# Computed Young's modulus, elastic constant C33 and birefringence for a set of crystals of space group R-3m

Calculated values of Young's modulus, elastic constant C33 and birefringence are reported here for 13 crystals of space group R-3m. They were obtained with VASP 6.6.1 at the PBEsol level.

| crystal | Young's modulus (GPa) | C33 (GPa) | birefringence, extraordinary less ordinary index |
|---|---|---|---|
| Ca2MgP2O8 | 72.43 | 271.0 | 0.042 |
| MgSnN2 | 299.16 | 343.2 | -0.200 |
| ScAl2GaN4 | 409.43 | 550.1 | -0.050 |
| Mg3ZnO4 | 257.68 | 336.2 | -0.018 |
| LuOF | 181.05 | 218.4 | -0.059 |
| LaCuO2 | 74.61 | 205.5 | -0.119 |
| KICl2 | 9.66 | 12.9 | 0.526 |
| NaScO2 | 184.33 | 175.3 | -0.282 |
| SrMgSe2 | 76.72 | 94.0 | 0.026 |
| LaAgO2 | 68.68 | 196.3 | -0.077 |
| NaScF4 | 86.77 | 86.0 | 0.000 |
| Sc2AlInN4 | 310.81 | 422.8 | -0.038 |
| RbLaO2 | 94.15 | 102.8 | -0.164 |

There is a broad tendency for the Young's modulus to increase with the elastic constant C33: entries with a higher elastic constant C33 mostly show a higher Young's modulus. A comparison of Ca2MgP2O8 and NaScO2 runs against this tendency. Ca2MgP2O8 has the higher elastic constant C33 of the two (271.0 GPa against 175.3 GPa), while its Young's modulus (72.43 GPa) is lower than that of NaScO2 (184.33 GPa). The Young's modulus ranges from 9.66 GPa for KICl2 to 409.43 GPa for ScAl2GaN4.